This table gives calculated density and volume per atom for 9 crystals that contain titanium. The calculations used PBEsol and were run in the unnamed code. As a quantity determined by the formula, the mean atomic mass is not among the calculated results.

```json
[
  {"crystal": "TiAl3 (P6_3/mmc)", "mean atomic mass (u)": 32.20, "density (g/cm³)": 3.450, "volume per atom (Å³)": 15.50},
  {"crystal": "Na2La2Ti3O10 (I4/mmm)", "mean atomic mass (u)": 36.91, "density (g/cm³)": 4.996, "volume per atom (Å³)": 12.27},
  {"crystal": "LaTiO3 (Pnma)", "mean atomic mass (u)": 46.95, "density (g/cm³)": 6.484, "volume per atom (Å³)": 12.03},
  {"crystal": "Pr2TiZnO6 (Fm-3m)", "mean atomic mass (u)": 49.11, "density (g/cm³)": 7.000, "volume per atom (Å³)": 11.65},
  {"crystal": "TiRu2MoN4 (P3m1)", "mean atomic mass (u)": 50.25, "density (g/cm³)": 8.515, "volume per atom (Å³)": 9.80},
  {"crystal": "TiMoN (C2)", "mean atomic mass (u)": 52.61, "density (g/cm³)": 7.405, "volume per atom (Å³)": 11.80},
  {"crystal": "Ti3Ni3SiGe2 (P-6)", "mean atomic mass (u)": 54.78, "density (g/cm³)": 6.855, "volume per atom (Å³)": 13.27},
  {"crystal": "Ti2Ni3Ge (C2)", "mean atomic mass (u)": 57.41, "density (g/cm³)": 7.597, "volume per atom (Å³)": 12.55},
  {"crystal": "Ti2W3 (I4/mmm)", "mean atomic mass (u)": 129.45, "density (g/cm³)": 13.600, "volume per atom (Å³)": 15.81}
]
```

Of the crystals listed, Ti2W3 has the largest volume per atom, at 15.81 Å³, and TiRu2MoN4 has the smallest, at 9.80 Å³. A trend linking the mean atomic mass to the volume per atom cannot be discerned among these values.